The table lists the effective hole mass, minimum direct gap and effective electron mass of 14 crystals of space group C2/m. The values were calculated with PBEsol in VASP.

<table>
<tr><th>crystal</th><th>hole mass (mₑ)</th><th>minimum direct gap (eV)</th><th>electron mass (mₑ)</th></tr>
<tr><td>Zr3Si2O10</td><td>1.480</td><td>2.921</td><td>1.365</td></tr>
<tr><td>HfGeN2</td><td>0.235</td><td>1.175</td><td>0.413</td></tr>
<tr><td>YSc6InN8</td><td>0.378</td><td>0.311</td><td>0.247</td></tr>
<tr><td>La2LuAlO6</td><td>1.357</td><td>3.926</td><td>1.069</td></tr>
<tr><td>CaMg2Hg3O6</td><td>1.252</td><td>2.326</td><td>0.472</td></tr>
<tr><td>Sr2HfSnO6</td><td>1.986</td><td>4.181</td><td>0.385</td></tr>
<tr><td>K4AgAuBi2</td><td>1.161</td><td>1.119</td><td>0.252</td></tr>
<tr><td>Sc6InN7</td><td>0.444</td><td>0.888</td><td>0.342</td></tr>
<tr><td>YAl6GaN8</td><td>0.510</td><td>2.750</td><td>0.517</td></tr>
<tr><td>HgSiO3</td><td>1.357</td><td>0.612</td><td>0.221</td></tr>
<tr><td>HfSiGe4N8</td><td>0.449</td><td>0.983</td><td>0.221</td></tr>
<tr><td>Li2LuBiS4</td><td>0.826</td><td>2.372</td><td>0.362</td></tr>
<tr><td>LaLuO3</td><td>2.132</td><td>3.901</td><td>1.181</td></tr>
<tr><td>SrYbMg4Bi4</td><td>0.083</td><td>0.438</td><td>0.033</td></tr>
</table>

Among these crystals, the minimum direct gap is largest for Sr2HfSnO6 and smallest for YSc6InN8. The values are 4.181 eV and 0.311 eV. The effective electron mass and the minimum direct gap tend to rise together. A larger effective electron mass usually goes with a larger minimum direct gap. Compare Zr3Si2O10 and Sr2HfSnO6. The effective electron mass is 1.365 mₑ for Zr3Si2O10 and 0.385 mₑ for Sr2HfSnO6. The minimum direct gap is 2.921 eV for Zr3Si2O10 and 4.181 eV for Sr2HfSnO6. So Zr3Si2O10 has the larger effective electron mass but the smaller minimum direct gap. HfGeN2 and Li2LuBiS4 likewise depart from the pattern. Although HfGeN2 has a larger effective electron mass (0.413 mₑ versus 0.362 mₑ), its minimum direct gap is smaller (1.175 eV versus 2.372 eV). The 3 crystals that contain lutetium have a mean minimum direct gap of 3.400 eV. The others have a mean of 1.609 eV. Not every crystal listed here is known to be possible to make. Calculations of this kind cannot decide this, and some of the crystals exist only on paper.